For 8 crystals that contain oxygen, we calculated the band gaps. The calculations used HSE06 and were carried out in VASP. The geometries used here were relaxed in advance with r2SCAN. The mean atomic mass is not a computed result. It follows directly from each formula.

| crystal | structure | mean atomic mass (u) | band gap (eV) |
|---|---|---|---|
| Zn3CdO4 | Pm-3m | 46.6 | 1.048 |
| TaVO5 | Pmm2 | 44.6 | 2.232 |
| TaInSn2O6 | Fm-3m | 62.9 | 2.904 |
| Ga3InO6 | Cm | 42.0 | 3.286 |
| LaZrNO2 | I2_12_12_1 | 55.2 | 3.346 |
| Li2MoGeO6 | R-3 | 27.8 | 3.653 |
| ZrHfO4 | P4/nbm | 55.6 | 5.476 |
| La4LuSc3O12 | P-1 | 52.9 | 5.857 |

There is no clear link between the band gap and the mean atomic mass in these crystals.

Computing a crystal's properties does not show that it can be made. Several of these crystals exist only on paper.